Computed volume per atom and formation energy for a set of crystals that contain chlorine

The following table contains calculated values of volume per atom and formation energy for 21 crystals that contain chlorine. The calculations were carried out in MACE 0.3.16 with MACE-MPA-0+D3(BJ). It should be kept in mind that the mean atomic mass follows from the formula and is not a result of the calculations.

| crystal | volume per atom (Å³) | formation energy (eV/atom) | mean atomic mass (u) |
|---|---|---|---|
| RbK5Cl6 (C2/m) | 31.703 | −2.178 | 41 |
| K3Na2Cl5 (Immm) | 27.246 | −2.102 | 34 |
| K3BrCl2 (P-6m2) | 32.663 | −2.090 | 45 |
| Cs2BaPbCl6 (P4/mmm) | 39.853 | −2.088 | 82 |
| CsLi2Cl3 (Cmcm) | 26.326 | −2.078 | 42 |
| ZrCl4 (P2/c) | 28.426 | −2.009 | 47 |
| Cs3BiCl6 (Fm-3m) | 41.121 | −1.824 | 82 |
| Cs2Pb2Br5Cl (I4/mmm) | 41.031 | −1.583 | 112 |
| Cs5SeCl3 (P-62m) | 55.151 | −1.554 | 94 |
| NbCl4 (C2/m) | 25.227 | −1.470 | 47 |
| BiClO (Pnma) | 19.339 | −1.461 | 87 |
| CdBiClO2 (P2_1/m) | 19.076 | −1.419 | 78 |
| CsNiCl3 (P6_3/mmc) | 26.763 | −1.410 | 60 |
| ZnCd3Cl8 (C2/m) | 23.953 | −1.282 | 57 |
| CuH2ClO (Cmcm) | 11.631 | −0.836 | 23 |
| Bi4Se3SCl4 (Pm) | 27.498 | −0.815 | 104 |
| Cu2ICl (P4mm) | 21.368 | −0.358 | 72 |
| Bi4AsTe4Cl (C2/m) | 31.663 | −0.276 | 146 |
| CuAsPCl (P3m1) | 18.235 | −0.208 | 51 |
| TeH5C9ClO (P-1) | 12.638 | −0.130 | 17 |
| P2H2C9S2Cl2 (P-1) | 15.451 | 0.072 | 18 |

For P2H2C9S2Cl2, the formation energy is highest in the table, at 0.072 eV/atom. For RbK5Cl6, it is lowest, at −2.178 eV/atom. As a rule, crystals with a higher formation energy are seen to have a smaller volume per atom, although there are exceptions.

Not all crystals follow the trend, as Cs5SeCl3 and K3Na2Cl5 show. The formation energy is higher for Cs5SeCl3 (−1.554 eV/atom versus −2.102 eV/atom), but the volume per atom of Cs5SeCl3, 55.151 Å³, is larger than that of K3Na2Cl5, 27.246 Å³. A further exception is found for Bi4AsTe4Cl and BiClO. The higher formation energy is held by Bi4AsTe4Cl (−0.276 eV/atom against −1.461 eV/atom), yet its volume per atom is larger: 31.663 Å³ compared with 19.339 Å³ for BiClO. When the mean formation energy is taken separately, −0.298 eV/atom is obtained for the 3 crystals that contain hydrogen and −1.456 eV/atom for the others.